**Calculated mean nearest-neighbour distance, density and formation energy for crystals that contain germanium**

I ran r2SCAN calculations in GPAW 26.7.0 for 11 crystals that contain germanium, and the table collects the resulting mean nearest-neighbour distance, density and formation energy. Unlike the other values, the mean atomic mass comes straight from the chemical formula.

| crystal | structure | mean nearest-neighbour distance (Å) | density (g/cm³) | formation energy (eV/atom) | mean atomic mass (u) |
|---|---|---|---|---|---|
| K2GeSnCl6 | Pm | 2.5810 | 2.7 | −1.5450 | 48.2 |
| Si8Ge5C3 | Pm | 2.1189 | 3.7 | 0.4875 | 39.0 |
| MgGeO3 | R-3 | 1.8988 | 4.9 | −2.3451 | 29.0 |
| Si2Ge3SnPbC | Pm | 2.2412 | 5.6 | 0.3126 | 76.5 |
| Si2Ge3SnPbC | Pmm2 | 2.2407 | 5.7 | 0.3488 | 76.5 |
| GeSn2C | P-4m2 | 2.3585 | 6.1 | 0.6167 | 80.5 |
| VAlMoGe3 | Cm | 2.6435 | 7.3 | −0.1400 | 65.3 |
| Cu2Ge | antifluorite | 2.4405 | 7.4 | 0.1502 | 66.6 |
| HfTi3Ge4 | Pmmm | 2.6299 | 7.6 | −0.4814 | 76.6 |
| TaNb2Ge6 | C222 | 2.6622 | 9.2 | −0.3016 | 89.2 |
| Ta10Si3Ge3 | Fmm2 | 2.5996 | 13.5 | −0.5227 | 132.0 |

TaNb2Ge6 has the largest mean nearest-neighbour distance here (2.6622 Å), while MgGeO3 sits at the other end with 1.8988 Å. Crystals with a higher density mostly turn out to have a larger mean nearest-neighbour distance as well. The tendency does not hold for Si2Ge3SnPbC (Pmm2) compared with K2GeSnCl6. Although the density of Si2Ge3SnPbC (Pmm2) is higher (5.7 g/cm³ against 2.7 g/cm³), its mean nearest-neighbour distance, 2.2407 Å, is smaller than the 2.5810 Å of K2GeSnCl6. I found another exception in Ta10Si3Ge3 and VAlMoGe3. Although Ta10Si3Ge3 has the higher density of the two, 13.5 g/cm³ versus 7.3 g/cm³, its mean nearest-neighbour distance is smaller: 2.5996 Å against 2.6435 Å for VAlMoGe3.